# Crystals of the Cu3Au type, computed volume per atom, shear modulus, Poisson's ratio and transverse speed of sound

Calculations with MEAM in LAMMPS gave volume per atom, shear modulus, Poisson's ratio and transverse speed of sound for 12 crystals of the Cu3Au type. The results are listed below.

| crystal | volume per atom (Å³) | shear modulus (GPa) | Poisson's ratio | transverse speed of sound (km/s) |
|---|---|---|---|---|
| Al3Co | 13.81 | 59.76 | 0.282 | 3.77 |
| Co3Ni | 11.00 | 98.43 | 0.298 | 3.33 |
| FeNi3 | 11.22 | 94.71 | 0.281 | 3.32 |
| CoNi3 | 10.99 | 94.85 | 0.292 | 3.27 |
| Ni3Cu | 11.13 | 81.92 | 0.299 | 3.03 |
| Co3Cu | 11.38 | 79.82 | 0.304 | 3.02 |
| MnNi3 | 11.29 | 71.22 | 0.321 | 2.90 |
| Ni3Pd | 12.10 | 78.47 | 0.316 | 2.85 |
| CoCu3 | 11.79 | 64.29 | 0.315 | 2.71 |
| NiCu3 | 11.57 | 61.01 | 0.325 | 2.61 |
| NiPd3 | 13.99 | 56.28 | 0.366 | 2.24 |
| CuPd3 | 13.80 | 50.41 | 0.375 | 2.09 |

Crystals with a higher shear modulus mostly have a smaller volume per atom. Ni3Pd does not follow this. Its shear modulus is higher than that of NiCu3, 78.47 GPa against 61.01 GPa. Yet its volume per atom is larger: 12.10 Å³ against 11.57 Å³. The mean volume per atom is 13.30 Å³ for the 3 crystals that contain palladium. It is 11.58 Å³ for the rest.